Results for point defects in crystals that contain hafnium: outward shift of the neighbours, maximum shift of a host atom and gap between filled and empty levels

For 9 point defects in crystals that contain hafnium we compute the outward shift of the neighbours, maximum shift of a host atom and gap between filled and empty levels with PBE in CP2K 2026.2. The table gives the values.

| crystal | crystal structure | defect | mean outward shift of neighbours (Å) | max. shift of a host atom (Å) | gap between filled and empty levels (eV) |
|---|---|---|---|---|---|
| Zr2HfTiO8 | I-4 | Hf-on-Zr antisite (4-fold site), cell of 24 atoms | 0.0 | 0.03 | 3.317 |
| ZrHfO4 | I4_1/a | Zr-on-Hf antisite, cell of 24 atoms | 0.0 | 0.03 | 4.227 |
| Hf3SnO8 | P-43m | O vacancy (3-fold site), cell of 23 atoms | 0.1 | 0.66 | 2.416 |
| Zr2HfS6 | – | Zr vacancy, sheet, cell of 26 atoms | -0.3 | 1.95 | 1.412 |
| ZrHfGe2O8 | I-4m2 | Ge vacancy (site 2 of 2), cell of 35 atoms | 0.1 | 0.15 | 0.000 |
| HfSnO4 | Cmmm | O vacancy (next to 1 Hf and 2 Sn), cell of 23 atoms | -0.1 | 0.17 | 0.914 |
| HfSeS | – | Se-on-S antisite (site 1 of 3), sheet, cell of 27 atoms | 0.0 | 0.02 | 0.833 |
| HfTi3O8 | Pm | O vacancy (site 2 of 8), cell of 23 atoms | -0.1 | 0.59 | 0.163 |
| CeHfO4 | C2/c | Ce-on-Hf antisite, cell of 24 atoms | 0.1 | 0.26 | 1.910 |

The gap between filled and empty levels does not follow the outward shift of the neighbours in any clear way across these crystals.